# Table of density and volume per atom for crystals of space group Fm-3m

The table below gives the density and volume per atom of 19 crystals of space group Fm-3m, calculated with PET-OMat-S in UPET. Mean atomic masses are taken from the formulae and do not come from the calculations.

```
crystal    density (g/cm³)  mean atomic mass (u)  volume per atom (Å³)
Co3Pd                  9.5                    71                  12.3
AlCu3                  7.3                    54                  12.4
Sr2MgReO6              6.3                    48                  12.7
Sr2HfTiO6              6.3                    50                  13.2
K2TaNbO6               5.6                    45                  13.2
Y2AlBiO6               6.3                    51                  13.5
Li2NbBiO6              5.0                    41                  13.6
Ba2TiMoO6              6.3                    51                  13.6
Sr2MnBiO6              6.4                    54                  13.8
Ba2CuWO6               7.4                    62                  13.9
Mo3Si                  8.8                    79                  14.9
K2NaRhF6               3.4                    32                  15.3
Sr2MoPbO6              6.0                    57                  16.0
Al7Ga                  3.2                    32                  16.7
ZrCrF6                 3.0                    32                  17.9
Cs2NaInF6              4.6                    52                  18.6
Rb2InAuI6              4.9                   124                  42.2
K2SnI6                 3.9                   106                  45.5
Cs3SbBr6               3.4                   100                  48.4
```

- The largest volume per atom in the table belongs to Cs3SbBr6, at 48.4 Å³, and the smallest to Co3Pd, at 12.3 Å³.
- There is a general tendency for a larger volume per atom to be accompanied by a lower density.
- Compare Mo3Si with K2TaNbO6: the volume per atom is 14.9 Å³ for Mo3Si and 13.2 Å³ for K2TaNbO6, so larger for Mo3Si, whereas the density of Mo3Si, 8.8 g/cm³, is higher than that of K2TaNbO6, 5.6 g/cm³.
- Mo3Si is denser than K2TaNbO6 even though each of its atoms occupies more volume. Its atoms are heavier on average (79 u compared with 45 u), and as density is the mean atomic mass over the volume per atom, this is what decides it.